Young's modulus, Debye temperature, density and longitudinal speed of sound of crystals of space group P-1

The Young's modulus, Debye temperature, density and longitudinal speed of sound of 9 crystals of space group P-1 are given below. Each value is a calculated result. The calculations used PET-OMat-S in UPET.

\begin{tabular}{lrrrr}
\hline
crystal & Young's modulus (GPa) & elastic Debye temperature (K) & density (g/cm³) & longitudinal speed of sound (km/s) \\
\hline
Ta2NbVSe8 & 112.1 & 303.98 & 7.1 & 4.1 \\
PdPt3Si4 & 169.4 & 324.70 & 10.9 & 4.8 \\
Pb10TeSeS8 & 63.2 & 198.33 & 7.5 & 3.3 \\
MgMnW2O8 & 161.1 & 444.00 & 6.7 & 5.6 \\
Y4Ti2MnCuO12 & 170.1 & 508.29 & 5.4 & 6.7 \\
Pt4Se3S & 103.4 & 229.90 & 11.1 & 4.0 \\
Hf2TiVO8 & 261.1 & 559.16 & 7.0 & 7.0 \\
TaNbV2Se8 & 102.1 & 306.73 & 6.5 & 4.1 \\
Sc6Al3GaIn2N12 & 287.6 & 699.39 & 5.2 & 8.2 \\
\hline
\end{tabular}

The density mostly falls as the Debye temperature grows. A few crystals may break this pattern. An exception: PdPt3Si4 has a Debye temperature of 324.70 K, above the 303.98 K of Ta2NbVSe8. Its density, 10.9 g/cm³, is higher than the 7.1 g/cm³ of Ta2NbVSe8. The density ranges from 5.2 g/cm³ to 11.1 g/cm³. The low end is Sc6Al3GaIn2N12. The high end is Pt4Se3S.